This table brings together the Fermi velocity and density of states near the Fermi level of 8 crystals with the Heusler structure. The numbers come from calculations with SCAN in VASP. Before these calculations, all structures had been relaxed with PBE. Unlike the other columns, the mean atomic mass is taken straight from the formula.

\begin{tabular}{lrrr}
\hline
crystal & mean Fermi velocity (×10⁵ m/s) & DOS within 0.2 eV of the Fermi level (states/eV per atom) & mean atomic mass (u) \\
\hline
InAg2Au & 13.34 & 0.27 & 131.88 \\
TaAgRu2 & 2.81 & 1.34 & 122.74 \\
Zn2AgAu & 14.48 & 0.23 & 108.90 \\
Zn2CuAu & 14.01 & 0.23 & 97.82 \\
InNi2Sn & 8.23 & 0.32 & 87.73 \\
Ni2CuSn & 6.29 & 0.54 & 74.91 \\
MnNi2Ge & 5.10 & 0.54 & 61.24 \\
Al2CuRh & 8.74 & 0.34 & 55.10 \\
\hline
\end{tabular}

As a rule, though not without exceptions, a crystal with a higher density of states near the Fermi level in this table has a lower Fermi velocity. Compare Al2CuRh with InNi2Sn: the density of states near the Fermi level is higher for Al2CuRh (0.34 states/eV per atom against 0.32 states/eV per atom), while the Fermi velocity is higher (8.74 ×10⁵ m/s against 8.23 ×10⁵ m/s).